We use GPAW 26.7.0 to calculate, with r2SCAN+D3(BJ), the gap between filled and empty levels and maximum atomic spin moment of 7 point defects in crystals that contain silicon. The table collects the results. PBE supplies the relaxed structures on which these calculations rest.

| crystal | crystal structure | defect | gap between filled and empty levels (eV) | max. spin moment of an atom (μB) |
|---|---|---|---|---|
| SiC | wurtzite | Bi-doped, cell of 36 atoms | 0.000 | 0.082 |
| Zn2SiO4 | I-42d | Sb-doped, cell of 28 atoms | 0.146 | 0.279 |
| SiO2 | C2 | Ga-doped, cell of 24 atoms | 0.158 | 0.185 |
| Si5GeN8 | I-4 | Sb-doped, cell of 28 atoms | 0.200 | 0.156 |
| Si2GeN4 | Pm | 12.5% C | 0.807 | 0.244 |
| SiGe3O8 | P2/m | 12.5% N | 1.397 | 0.323 |
| SnSiO4 | P2_1 | P-doped, cell of 24 atoms | 1.938 | 0.325 |

Where the gap between filled and empty levels is larger, the maximum atomic spin moment tends to be larger too. Compare Sb-doped Si5GeN8 and Sb-doped Zn2SiO4. The gap between filled and empty levels of Sb-doped Si5GeN8 is larger, 0.200 eV against 0.146 eV, but its maximum atomic spin moment is smaller: 0.156 μB against 0.279 μB. If we take the 4 crystals that contain oxygen, their maximum atomic spin moment averages 0.278 μB. The rest average 0.161 μB.